**Maximum shift of a host atom and outward shift of the neighbours of lithium vacancies**

We calculated the maximum shift of a host atom and outward shift of the neighbours of 13 lithium vacancies with MACE-MPA-0+D3(BJ), using MACE. The results are shown in the table below.

| crystal | crystal structure | defect | max. shift of a host atom (Å) | mean outward shift of neighbours (Å) |
|---|---|---|---|---|
| LiHO | – | Li vacancy, sheet, cell of 23 atoms | 0.291 | 0.15 |
| Li4Cd2SiGeO8 | Pm | Li vacancy (site 1 of 2), cell of 31 atoms | 0.194 | 0.15 |
| Li4TaAlO6 | Amm2 | Li vacancy (5-fold site), cell of 35 atoms | 0.173 | 0.11 |
| LiBr | I4/mmm | Li vacancy, +2% biaxial strain in the (001) plane, cell of 31 atoms | 0.162 | 0.07 |
| LiNbO3 | R3c | Li vacancy, cell of 39 atoms | 0.138 | 0.10 |
| LiInO2 | I4_1/amd | Li vacancy, +1.2% biaxial strain in the (001) plane, cell of 31 atoms | 0.136 | 0.12 |
| LiBiBr2Cl2 | Cmmm | Li vacancy, cell of 23 atoms | 0.136 | 0.08 |
| Li6MgF8 | Fm-3m | Li vacancy, cell of 29 atoms | 0.126 | 0.10 |
| Li2TaNbO6 | R3 | Li vacancy (site 1 of 2), cell of 39 atoms | 0.112 | 0.08 |
| LiH | R-3m | Li vacancy, −2.4% biaxial strain in the (111) plane, cell of 53 atoms | 0.111 | 0.11 |
| LiTaO3 | R3c | Li vacancy, cell of 39 atoms | 0.098 | 0.08 |
| LiAlO2 | R-3m | Li vacancy, cell of 51 atoms | 0.085 | 0.05 |
| Li3As | P6/mmm | Li vacancy (2-fold site), cell of 31 atoms | 0.071 | −0.07 |

Among these crystals, the maximum shift of a host atom is largest for the Li vacancy in LiHO, where it reaches 0.291 Å. It is smallest for the Li vacancy in Li3As, at 0.071 Å. The maximum shift of a host atom and the outward shift of the neighbours tend to go together here. In most cases, a crystal whose maximum shift of a host atom is larger also has an outward shift of the neighbours that is larger, although there can be exceptions. We can see an exception when we compare the Li vacancy in LiBr with the Li vacancy in LiH. The Li vacancy in LiBr has the larger maximum shift of a host atom (0.162 Å against 0.111 Å), and yet its outward shift of the neighbours of 0.07 Å is smaller than the 0.11 Å of the Li vacancy in LiH.